Calculated volume per atom and density of crystals of two elements

Calculated with PET-MAD-S 1.6+D3(BJ) in UPET 0.3.1, the volume per atom and density of 8 crystals of two elements are collected in the table below. Unlike the other columns, the mean atomic mass comes from the formula rather than from the calculations.

| crystal | volume per atom (Å³) | mean atomic mass (u) | density (g/cm³) |
|---|---|---|---|
| HgSe (wurtzite) | 29.29 | 140 | 7.92 |
| ZnTe (P6_3mc) | 27.97 | 96 | 5.73 |
| HfS3 (P2_1/m) | 20.32 | 69 | 5.61 |
| TiO2 (rutile) | 10.31 | 27 | 4.29 |
| BaI2 (CdI2 type) | 50.73 | 130 | 4.27 |
| GaS (P-6m2) | 21.35 | 51 | 3.96 |
| GeO2 (I-42d) | 15.60 | 35 | 3.71 |
| MgF2 (fluorite) | 9.80 | 21 | 3.52 |

Of all entries, BaI2 shows the largest volume per atom and MgF2 the smallest, with 50.73 Å³ and 9.80 Å³ respectively. Crystals with a higher mean atomic mass mostly have a larger volume per atom as well. With a mean atomic mass of 140 u, HgSe exceeds BaI2 (130 u) in this respect, yet the volume per atom of HgSe, 29.29 Å³, is smaller than that of BaI2, 50.73 Å³.